For 9 crystals that contain tellurium, the volume per atom and density given below were obtained from rev-vdW-DF2 calculations carried out in CP2K. Unlike the other columns, the mean atomic mass is determined by the formula alone and was not calculated.

```
crystal    structure  mean atomic mass (u)  volume per atom (Å³)  density (g/cm³)
NbWTe4         P-6m2                 131.2                  27.1              8.0
WSnTe4         P-6m2                 135.5                  29.5              7.6
Mo4Te5Se3         Pm                 104.9                  24.5              7.1
SnPbTe2       P4/mmm                 145.3                  34.8              6.9
ZnHgTeSe        Pmm2                 118.1                  29.8              6.6
InSbTe2Se       Imm2                 114.2                  30.2              6.3
Sn4PbTe4S     I4/mmm                 122.5                  32.6              6.2
GaInTeSe         R3m                  97.8                  31.0              5.2
BaAl2Te4        I422                 100.2                  35.7              4.7
```

With 8.0 g/cm³, NbWTe4 has the highest density of all entries, whereas the density of BaAl2Te4, 4.7 g/cm³, is the lowest. Density and volume per atom are negatively correlated in this set: crystals whose density is higher mostly have a smaller volume per atom.

The trend does not hold for SnPbTe2 and InSbTe2Se. Although the density of SnPbTe2, 6.9 g/cm³, is higher than that of InSbTe2Se, 6.3 g/cm³, the volume per atom of SnPbTe2 (34.8 Å³) is larger than that of InSbTe2Se (30.2 Å³). Compared with InSbTe2Se, SnPbTe2 has a larger volume per atom and yet a higher density. Its atoms are heavier on average (145.3 u against 114.2 u), and because density equals mean atomic mass over volume per atom, this fully accounts for the result.

Calculations of this kind do not show whether all of these crystals can be made, and some of them exist only on paper.